Calculated density and volume per atom of crystals of two elements

The table below lists the density and volume per atom of 10 crystals of two elements, calculated with LDA in VASP. Note on the mean atomic mass: it follows from the composition and is not an output of the calculations.

\begin{tabular}{lrrr}
\hline
crystal & density (g/cm³) & volume per atom (Å³) & mean atomic mass (u) \\
\hline
Sb2Te3 (R-3m) & 6.73 & 30.91 & 125.26 \\
SnTe2 (CdI2 type) & 6.97 & 29.68 & 124.64 \\
GaSb (zinc blende) & 5.73 & 27.77 & 95.74 \\
SbAs (R3m) & 6.63 & 24.64 & 98.34 \\
MgIn (R-3m) & 5.22 & 22.11 & 69.56 \\
MgIn (CsCl type) & 5.30 & 21.80 & 69.56 \\
MgTi (CsCl type) & 3.38 & 17.71 & 36.09 \\
Al2Cu (P4/mmm) & 4.21 & 15.46 & 39.17 \\
CoW (R-3m) & 15.73 & 12.81 & 121.39 \\
Co3Cu2 (Immm) & 9.74 & 10.36 & 60.78 \\
\hline
\end{tabular}

The largest volume per atom in the table belongs to Sb2Te3, at 30.91 Å³, and the smallest to Co3Cu2, at 10.36 Å³. The mean atomic mass and the volume per atom broadly move together: crystals with a higher mean atomic mass mostly show a larger volume per atom. The tendency does not hold for CoW and MgIn (R-3m). The mean atomic mass is 121.39 u for CoW and 69.56 u for MgIn (R-3m), while the volume per atom is 12.81 Å³ and 22.11 Å³ respectively, so the volume per atom of CoW is smaller. The mean volume per atom is 27.77 Å³ among the 3 crystals that contain antimony and 18.56 Å³ among the rest.